The following table reports calculated formation energy and density of states near the Fermi level for 12 crystals that contain tellurium. The calculations were made with PBE, and ABINIT was used throughout.

| crystal | formation energy (eV/atom) | DOS within 0.2 eV of the Fermi level (states/eV per atom) |
|---|---|---|
| AgInTe2 (R3m) | -0.23 | 0.20 |
| YAuTeO (P3m1) | -1.33 | 0.31 |
| Ti4TeO3 (P-6m2) | -1.59 | 0.91 |
| CoPd3Te2Se2 (P3m1) | -0.22 | 0.74 |
| Ti4TeS3 (P-6m2) | -1.19 | 0.63 |
| AgInTe2 (P4/mmm) | -0.15 | 0.48 |
| Ti4TeSe3 (P-6m2) | -0.96 | 0.66 |
| Pt3Te2Se4 (C2/m) | -0.36 | 0.29 |
| SnTe (WC type) | -0.16 | 0.39 |
| Ag4TeS (R-3m) | 0.01 | 0.13 |
| GaAuTe2 (R-3m) | -0.12 | 0.53 |
| YCuTeO (P3m1) | -1.52 | 0.18 |

For the crystals listed, knowledge of the density of states near the Fermi level gives little indication of the formation energy. The mean density of states near the Fermi level is 0.73 states/eV per atom for the 3 crystals that contain titanium, as against 0.36 states/eV per atom for the rest of the table.